### A table of band gap and ionisation energy for films that contain oxygen

The band gap and ionisation energy given below for 11 films that contain oxygen come from calculations with HSEsol in VASP. The crystal structures had been relaxed beforehand with HSE06.

| crystal | crystal structure | film | band gap (eV) | ionisation energy (eV) |
|---|---|---|---|---|
| GaSiO3(11-20) | P-31m | 7.0 Å | 4.6 | 8.187 |
| SnO2(101) | rutile | 13.3 Å | 2.2 | 8.354 |
| CaAl2O4(010) | P2_1/m | 3.8 Å | 5.2 | 6.416 |
| Ga2O3(010) | Pbcn | 10.0 Å | 2.6 | 7.791 |
| SiO2(001) | rutile | 9.4 Å | 4.5 | 7.940 |
| TaNO(100) | P2_1/c | 9.8 Å | 2.7 | 7.662 |
| KTlO(010) | C2/m | 5.4 Å | 1.5 | 3.652 |
| ZnMoO4(001) | P2/c | 7.3 Å | 3.8 | 8.641 |
| NbAlO4(010) | P2_12_12 | 7.4 Å | 3.9 | 7.546 |
| Mg2ZnCdO4(11-20) | P3m1 | 8.3 Å | 2.8 | 6.397 |
| ZnAlNO(100) | Pca2_1 | 11.0 Å | 3.0 | 6.265 |

The ionisation energy is highest for ZnMoO4(001) (8.641 eV) and lowest for KTlO(010) (3.652 eV). No consistent trend links the band gap to the ionisation energy in these data.